Mean nearest-neighbour distance and effective electron mass for crystals that contain calcium

Calculated values of mean nearest-neighbour distance and effective electron mass are given below for 17 crystals that contain calcium. All calculations used PBEsol and were run in GPAW 26.7.0.

| crystal | structure | mean nearest-neighbour distance (Å) | electron mass (mₑ) |
|---|---|---|---|
| Ca4Se3O | Pm-3m | 2.844 | 0.39 |
| Ca5As3H | P6_3/mcm | 2.813 | 0.91 |
| Ca4SeO3 | Pm-3m | 2.580 | 0.48 |
| CaClF | P4/nmm | 2.535 | 0.63 |
| CaTiSb2S6 | R3 | 2.507 | 1.46 |
| BaCaZr2O6 | P4/mmm | 2.224 | 0.49 |
| BaCaSn2O6 | P4/mmm | 2.189 | 0.20 |
| CaMgCdO3 | C2/m | 2.130 | 0.32 |
| CaTi2SnO6 | Fm-3m | 2.099 | 0.58 |
| CaTa2SnO7 | Imma | 2.060 | 0.80 |
| Ca2TiSnO6 | I4/m | 2.052 | 0.75 |
| CaSb2O6 | P-31m | 2.040 | 0.39 |
| Ca2ScVO6 | I4/m | 2.000 | 0.94 |
| CaTiO3 | P4mm | 1.976 | 0.62 |
| Ca2WTeO8 | I-4 | 1.914 | 1.12 |
| CaReH9 | P6_3/mmc | 1.757 | 1.59 |
| CaC2 | P-1 | 1.689 | 0.44 |

No clear trend links mean nearest-neighbour distance with effective electron mass across these crystals. For the 12 entries that contain oxygen, the mean effective electron mass is 0.59 mₑ. The remaining entries have a mean of 1.01 mₑ.